The following table gives calculated values for the effective electron masses of 6 crystals of space group P4_12_12. The calculations were carried out in GPAW with PBE. Unlike the other columns, the mean atomic mass does not come from the calculations but from the formula of each crystal.

```
crystal,electron mass (mₑ),mean atomic mass (u)
BaPt2S3,0.990,103.9
SiO2,0.545,20.0
BaPt2Se3,0.983,127.4
CO2,1.014,14.7
GeO2,0.475,34.9
BaPt2Te3,0.905,151.7
```

Of the crystals in the table, CO2 has the largest effective electron mass, 1.014 mₑ, and GeO2 has the smallest, 0.475 mₑ. The mean atomic mass does not follow the effective electron mass in any clear way here. In the series CO2 1.014 mₑ, SiO2 0.545 mₑ, GeO2 0.475 mₑ, a single element is replaced by the next one down its group, and each replacement lowers the effective electron mass. Averaged over the 3 crystals that contain oxygen, the effective electron mass comes to 0.678 mₑ, compared with 0.959 mₑ for the others.